**Results for crystals of three elements: density, formation energy and mean nearest-neighbour distance**

The density, formation energy and mean nearest-neighbour distance in the following table are calculated values. They were obtained with PET-MAD-S 1.6 in UPET 0.3.1 for 8 crystals of three elements. The mean atomic mass in the table is not a result of the calculations. It follows directly from the chemical formula.

```
crystal   structure  density (g/cm³)  formation energy (eV/atom)  mean atomic mass (u)  mean nearest-neighbour distance (Å)
K2AuSb         Cmcm            4.841                      -0.629                    99                                3.100
AlAgSe2          Pm            5.352                      -0.297                    73                                2.525
HfTiSi2      P2_1/m            7.367                      -0.813                    71                                2.516
Y3GaC         Pm-3m            5.084                      -0.646                    70                                2.624
CaLiPb2       F-43m            6.897                      -0.297                   115                                3.304
Hg2TeSe        R-3m            9.654                      -0.078                   152                                2.942
Cd6Te5Se      P-3m1            7.051                      -0.447                   116                                3.001
Nb2VN3        P-6m2            7.603                      -1.322                    46                                2.165
```

As a tendency, a crystal with a higher mean atomic mass also has a higher formation energy. Cd6Te5Se and AlAgSe2 go against this tendency. The mean atomic mass is 116 u for Cd6Te5Se and 73 u for AlAgSe2, so it is higher for Cd6Te5Se, but the formation energy of Cd6Te5Se is lower: -0.447 eV/atom compared with -0.297 eV/atom. Averaged over the 3 crystals that contain selenium, the formation energy comes to -0.274 eV/atom. The other crystals average -0.741 eV/atom.